## Band gap and ionisation energy across a set of films with (001) faces that contain oxygen

Each row of the table is one of 9 films with (001) faces that contain oxygen. The columns hold band gap and ionisation energy. These were obtained from calculations with PBE in CP2K 2026.2. Structure relaxation was done in a separate step with PBEsol.

\begin{tabular}{lrrrr}
\hline
crystal & crystal structure & film & band gap (eV) & ionisation energy (eV) \\
\hline
SiO2(001) & P4\_32\_12 & 5.3 Å & 3.26 & 7.925 \\
ZrSiO4(001) & – & 13 Å, O at the surface & 4.08 & 7.546 \\
HfTiO4(001) & P-42\_1m & 6.2 Å & 3.32 & 7.255 \\
HfO2(001) & P2\_1/c & 5.2 Å & 4.19 & 7.185 \\
Hf2SeO3(001) & – & 10 Å, Se at the surface & 2.31 & 6.841 \\
AlGaO3(001) & C2/m & 16.7 Å & 1.93 & 6.784 \\
Ag2CO3(001) & P2\_1/m & 14.8 Å & 0.86 & 6.230 \\
TiO2(001) & I4\_1/amd & 14.3 Å & 1.38 & 6.210 \\
ZrSeO(001) & P2\_13 & 8.7 Å & 1.46 & 4.612 \\
\hline
\end{tabular}

In this table, a larger band gap tends to go with a higher ionisation energy. The tendency has exceptions. The tendency does not hold for every pair. For HfO2(001), the band gap is larger than for SiO2(001) (4.19 eV and 3.26 eV), but the ionisation energy is lower (7.185 eV and 7.925 eV). Another exception is ZrSeO(001) compared with Ag2CO3(001). ZrSeO(001) has the larger band gap, at 1.46 eV against 0.86 eV. Its ionisation energy is nonetheless lower, at 4.612 eV against 6.230 eV. The largest band gap in the table is that of HfO2(001), 4.19 eV. The smallest is that of Ag2CO3(001), 0.86 eV. The 3 crystals that contain hafnium have a mean band gap of 3.27 eV. The other crystals have a mean band gap of 2.16 eV.